# Electron affinity, minimum direct gap and ionisation energy of films that contain sodium

Calculations with LDA in SIESTA provide the electron affinity, minimum direct gap and ionisation energy of the 12 films that contain sodium compiled below. The calculations used structures previously relaxed with PBEsol.

| crystal | crystal structure | film | electron affinity (eV) | minimum direct gap (eV) | ionisation energy (eV) |
|---|---|---|---|---|---|
| K4NaCl5(010) | Immm | 12.3 Å | 1.26 | 4.98 | 6.242 |
| NaSi2N3(110) | Cmc2_1 | 4.8 Å | 1.32 | 3.32 | 4.331 |
| NaNbO3(11-20) | R3c | 5.5 Å | 2.69 | 3.28 | 5.931 |
| Na2PS3(110) | C2/m | 11.1 Å | 2.08 | 3.10 | 4.824 |
| NaLi2H3(10-10) | P-3m1 | 5.3 Å | 2.06 | 3.08 | 4.586 |
| NaPN2(110) | I-42d | 7.0 Å | 2.54 | 2.99 | 5.357 |
| NaAgBrCl(11-20) | R3m | 8.1 Å | 3.30 | 2.45 | 5.738 |
| CsNa3O2(100) | C2/m | 6.7 Å | 1.15 | 1.20 | 2.261 |
| NaLi5P2(11-20) | P3m1 | 10.8 Å | 2.12 | 1.13 | 3.256 |
| Na3LiS4(11-20) | P-6m2 | 10.8 Å | 3.22 | 1.05 | 4.224 |
| NaLiS2(010) | C2/m | 6.9 Å | 3.74 | 0.99 | 4.486 |
| Na2CdSnTe4(100) | I-42m | 12.3 Å | 4.84 | 0.72 | 5.557 |

The minimum direct gap of K4NaCl5(010), 4.98 eV, is the largest minimum direct gap in the set. At the other end lies Na2CdSnTe4(100), with 0.72 eV. Across the table, electron affinity and minimum direct gap tend to run in opposite directions: crystals with a larger electron affinity mostly have a smaller minimum direct gap.

Comparing NaNbO3(11-20) with CsNa3O2(100) gives a counterexample. The electron affinity of NaNbO3(11-20) (2.69 eV) exceeds that of CsNa3O2(100) (1.15 eV), while the minimum direct gap of NaNbO3(11-20) (3.28 eV) is larger than that of CsNa3O2(100) (1.20 eV). Averaged over the 4 crystals that contain lithium, the minimum direct gap is 1.56 eV. For the remaining crystals, the mean is 2.75 eV.